### Overview of Fermi velocity, formation energy and density of states near the Fermi level in crystals of space group Cm

For 7 crystals of space group Cm, we calculated the Fermi velocity, formation energy and density of states near the Fermi level with LDA in GPAW, and the results are collected below.

```
crystal  mean Fermi velocity (×10⁵ m/s)  formation energy (eV/atom)  DOS within 0.2 eV of the Fermi level (states/eV per atom)
NiCuRu2                           2.550                        0.22                                                        1.1
Co2NiCu                           2.205                        0.11                                                        1.2
Fe2NiCu                           2.864                        0.10                                                        0.9
NiCuRh2                           2.058                        0.09                                                        1.5
LiMg2Sn                           8.968                       -0.17                                                        0.3
PdPTe                             7.530                       -0.22                                                        0.4
TaVF                              3.700                       -0.99                                                        0.5
```

- Without exception, the crystals fall in opposite sequences when ranked by density of states near the Fermi level and by Fermi velocity.
- Taking only the 4 crystals that contain nickel, the mean density of states near the Fermi level is 1.2 states/eV per atom. For the others it is 0.4 states/eV per atom.
- Of all the entries, NiCuRh2 comes out with the highest density of states near the Fermi level (1.5 states/eV per atom) and LiMg2Sn with the lowest density of states near the Fermi level (0.3 states/eV per atom).